The following entries cover 12 crystals of space group P4mm. Their band gaps are calculated values, obtained with PBE in Elk. Unlike the other columns, the mean atomic mass comes from the formula rather than from the calculations.

```
crystal    mean atomic mass (u)  band gap (eV)
KLiHI                      43.5           3.89
NaBiCl2F2                  56.8           2.75
HfPbO3                     86.7           2.26
PbZrO3                     69.3           2.24
PbTiO3                     60.6           1.94
BaTiO3                     46.6           1.81
InTlBrCl                  108.6           1.73
NaBiI2F2                   87.3           1.48
Li2Be2CS                   12.7           1.48
Li2Be2GeS                  22.8           0.47
ScTiN2                     30.2           0.00
TiCu2W                     89.7           0.00
```

Across the table, the band gap does not follow the mean atomic mass in any evident way. Splitting the table gives a mean band gap of 0.94 eV for the 4 crystals that contain titanium and of 2.04 eV for all others.